For 14 crystals that contain phosphorus we compute the shear modulus and volume per atom with PET-OMAD-S+D3(BJ) in UPET. The table gives the values.

| crystal | shear modulus (GPa) | volume per atom (Å³) |
|---|---|---|
| NaSrIn3P4 (P-43m) | 12.81 | 26.3 |
| Mg6P3Br2Cl (R32) | 16.72 | 22.7 |
| AlInBiP (Pm) | 19.42 | 27.2 |
| In5SbP4 (R3m) | 19.80 | 26.2 |
| ScGa2In3P6 (Cm) | 24.04 | 22.9 |
| AlIn2AsP2 (P3m1) | 30.34 | 23.8 |
| AlInAsP (Pmm2) | 31.13 | 23.4 |
| InP (zinc blende) | 31.23 | 24.7 |
| Al4As3P (P-43m) | 37.05 | 21.6 |
| AlGaInP3 (Cm) | 37.20 | 21.3 |
| Al4AsP3 (P-43m) | 39.99 | 20.5 |
| Al4AsP3 (Amm2) | 40.20 | 20.5 |
| Al5AsP4 (R3m) | 40.92 | 20.4 |
| Al2Ga4P3N3 (C222) | 65.11 | 14.7 |

Sorting by shear modulus, we find that the volume per atom mostly falls as the shear modulus rises. A case that does not fit is the comparison of InP (shear modulus 31.23 GPa, volume per atom 24.7 Å³) with Mg6P3Br2Cl (shear modulus 16.72 GPa, volume per atom 22.7 Å³), where the higher shear modulus is accompanied by a larger volume per atom. These results say nothing about whether all the crystals can be made. Some of them have never left the page.